## Density of states near the Fermi level and work function of films that contain boron

The density of states near the Fermi level and work function of 7 films that contain boron are tabulated below. I obtained them from calculations with LDA, carried out in CP2K. Structural relaxation was done separately, with r2SCAN, before the calculations reported here.

```
crystal,crystal structure,film,DOS within 0.2 eV of the Fermi level (states/eV per atom),work function (eV)
ScBC(11-20),P6_3/mmc,4.4 Å,0.5,3.62
ZrB2(11-20),P6/mmm,7.9 Å,0.4,4.27
V3B2(100),P4/mbm,11.4 Å,0.6,4.45
TiB2(10-11),P6/mmm,6.1 Å,0.4,4.80
MgAlB4(100),Immm,7.6 Å,0.3,4.96
VB2(10-11),P6/mmm,15.6 Å,0.4,5.18
MoB2(10-11),P6/mmm,4.1 Å,0.6,5.40
```

No crystal in the table exceeds MoB2(10-11) in work function (5.40 eV), and none falls below ScBC(11-20) (3.62 eV). Knowing the density of states near the Fermi level of a crystal in this set tells me little about its work function.